### Crystals that contain gallium: volume per atom and density

The table lists volume per atom and density for 14 crystals that contain gallium, calculated with rev-vdW-DF2 in VASP.

<table>
<tr><th>crystal</th><th>structure</th><th>volume per atom (Å³)</th><th>density (g/cm³)</th></tr>
<tr><td>GaIn7GeSe7</td><td>P3m1</td><td>28.66</td><td>5.43</td></tr>
<tr><td>Ga2PCl</td><td>P3m1</td><td>26.90</td><td>3.18</td></tr>
<tr><td>GaSbTeSe2</td><td>P3m1</td><td>26.15</td><td>6.06</td></tr>
<tr><td>GaIn3As2P2</td><td>P-4m2</td><td>26.12</td><td>4.97</td></tr>
<tr><td>Ga4In2Se9</td><td>C2/m</td><td>23.67</td><td>5.70</td></tr>
<tr><td>GaInS2</td><td>I4/mcm</td><td>23.07</td><td>4.47</td></tr>
<tr><td>Ga5BAs6</td><td>P3m1</td><td>21.75</td><td>5.15</td></tr>
<tr><td>Ga2NiS4</td><td>P-3m1</td><td>19.44</td><td>3.98</td></tr>
<tr><td>Ga4SbN3</td><td>P3m1</td><td>15.47</td><td>5.94</td></tr>
<tr><td>AlGa3SbN3</td><td>P3m1</td><td>15.15</td><td>5.48</td></tr>
<tr><td>GaIn5N6</td><td>P31m</td><td>15.04</td><td>6.70</td></tr>
<tr><td>GaB3PN3</td><td>P-6m2</td><td>13.58</td><td>2.68</td></tr>
<tr><td>GaInBN3</td><td>P3m1</td><td>12.19</td><td>5.39</td></tr>
<tr><td>ZnGa2GeO6</td><td>P-6m2</td><td>11.04</td><td>5.62</td></tr>
</table>

No crystal in the table exceeds GaIn7GeSe7 in volume per atom (28.66 Å³), and none falls below ZnGa2GeO6 (11.04 Å³). No pattern connecting density and volume per atom emerges from this table. Density equals the mean atomic mass divided by the volume per atom. With mass in u and volume in Å³, multiply by 1.6605 to get g/cm³. Although GaIn7GeSe7 and GaInBN3 almost match in density, at 5.43 g/cm³ and 5.39 g/cm³, their volumes per atom differ clearly, at 28.66 Å³ and 12.19 Å³.